## Calculated density of states near the Fermi level, formation energy and degree of spin polarisation near the Fermi level for crystals of space group Fm-3m that contain gold

This entry covers 7 crystals of space group Fm-3m that contain gold. Their density of states near the Fermi level, formation energy and degree of spin polarisation near the Fermi level come from PBEsol calculations run in VASP. The mean atomic mass in the table is not a calculated result. It follows directly from the formula.

| crystal | DOS within 0.2 eV of the Fermi level (states/eV per atom) | formation energy (eV/atom) | degree of spin polarisation (%) | mean atomic mass (u) |
|---|---|---|---|---|
| Au7Mo | 0.6 | 0.25 | 16.92 | 184 |
| FeAu7 | 1.0 | 0.12 | 67.82 | 179 |
| CrAu7 | 0.3 | 0.06 | 20.33 | 179 |
| VAu7 | 0.7 | 0.06 | 44.15 | 179 |
| Ni3Au | 1.4 | 0.15 | 60.14 | 93 |
| Ni7Au | 1.7 | 0.08 | 80.45 | 76 |
| K2MnAuF6 | 0.1 | -2.14 | 100.00 | 44 |

- K2MnAuF6 has the highest degree of spin polarisation near the Fermi level in the table, at 100.00 %, and Au7Mo the lowest, at 16.92 %.
- The mean atomic mass mostly falls as the degree of spin polarisation near the Fermi level rises.
- It does not hold for FeAu7 and Ni3Au. Here the crystal with the higher degree of spin polarisation near the Fermi level, FeAu7 (67.82 % against 60.14 %), is also the one whose mean atomic mass is higher (179 u against 93 u).